**A table of mean nearest-neighbour distance and density for crystals of three elements**

We calculated the mean nearest-neighbour distance and density of 13 crystals of three elements with SevenNet-l3i5, using SevenNet, and collected the results in the table. You can get the mean atomic mass from the formula alone, without any calculation of the crystal.

```
crystal            mean nearest-neighbour distance (Å)  density (g/cm³)  mean atomic mass (u)
Mg14ZnSb (P-6m2)                                 3.112              2.4                  33.0
Li2GaAu (F-43m)                                  2.717              7.5                  70.1
Tl3BiF6 (Fm-3m)                                  2.540              6.6                  93.6
GaAlP2 (P4/mmm)                                  2.537              4.0                  39.7
Pd7Si2Ge2 (P3m1)                                 2.506              8.9                  86.0
Ti2InN (P6_3/mmc)                                2.326              6.4                  56.1
LaLuO3 (P3m1)                                    2.286              8.2                  72.4
La2PdO4 (Cmce)                                   2.242              7.0                  64.0
ScBiO3 (Pnma)                                    2.164              7.5                  60.4
TiAl3N4 (Pm-3m)                                  2.071              4.3                  23.1
Zn3CdO4 (P-43m)                                  2.041              5.7                  46.6
ZnWO4 (P2/c)                                     1.919              7.5                  52.2
Zn3BN3 (P4/mmm)                                  1.763              5.5                  35.6
```

The highest density in the table belongs to Pd7Si2Ge2 (8.9 g/cm³), the lowest to Mg14ZnSb (2.4 g/cm³). Where the density is higher, the mean atomic mass is usually higher too. Tl3BiF6 and Li2GaAu break the rule: Li2GaAu has a higher density (7.5 g/cm³ against 6.6 g/cm³) and still a lower mean atomic mass (70.1 u against 93.6 u). Tl3BiF6 is less dense than Li2GaAu even with heavier atoms, since each atom takes up more space: 23.5 Å³ for Tl3BiF6 and 15.4 Å³ for Li2GaAu. ZnWO4 is another exception: its density is higher than that of La2PdO4 (7.5 g/cm³ against 7.0 g/cm³), yet its mean atomic mass is lower (52.2 u against 64.0 u). Why is La2PdO4 less dense than ZnWO4 when its atoms are heavier? Density is mean atomic mass divided by volume per atom, and the volume per atom of La2PdO4 is 15.3 Å³, compared with 11.6 Å³ for ZnWO4. That explains it.